Table: shear modulus, mean nearest-neighbour distance and Debye temperature of crystals of space group P-6m2 that contain oxygen

Listed below are the shear modulus, mean nearest-neighbour distance and Debye temperature of 9 crystals of space group P-6m2 that contain oxygen, as calculated with MACE-MPA-0 in MACE 0.3.16.

| crystal | shear modulus (GPa) | mean nearest-neighbour distance (Å) | elastic Debye temperature (K) |
|---|---|---|---|
| ScAlGa2O6 | 56.72 | 1.9712 | 525.54 |
| GaInCu2O4 | 44.06 | 1.9264 | 385.42 |
| LiScO2 | 43.40 | 2.0649 | 561.70 |
| Sc2AlGaO6 | 88.96 | 1.9564 | 681.34 |
| ScGaIn2O6 | 63.38 | 2.0557 | 473.51 |
| Ga2InCuO4 | 55.44 | 1.9970 | 423.74 |
| LiInO2 | 39.93 | 2.1174 | 405.07 |
| KCa4AsO3 | 15.92 | 2.3895 | 293.45 |
| La2FeBiO6 | 39.63 | 2.1970 | 326.38 |

In most cases, the crystal with the larger mean nearest-neighbour distance has the lower shear modulus. ScGaIn2O6 and GaInCu2O4 go against this tendency. With a mean nearest-neighbour distance of 2.0557 Å, ScGaIn2O6 is above GaInCu2O4 (1.9264 Å), while the shear modulus of ScGaIn2O6, 63.38 GPa, is higher than that of GaInCu2O4, 44.06 GPa. Compare ScAlGa2O6 and Sc2AlGaO6: with a mean nearest-neighbour distance of 1.9712 Å and 1.9564 Å, they are very close, yet the shear modulus is 56.72 GPa for one and 88.96 GPa for the other.

Keep in mind that calculations like these don't show whether all of these crystals can actually be made. Some of them exist only on paper.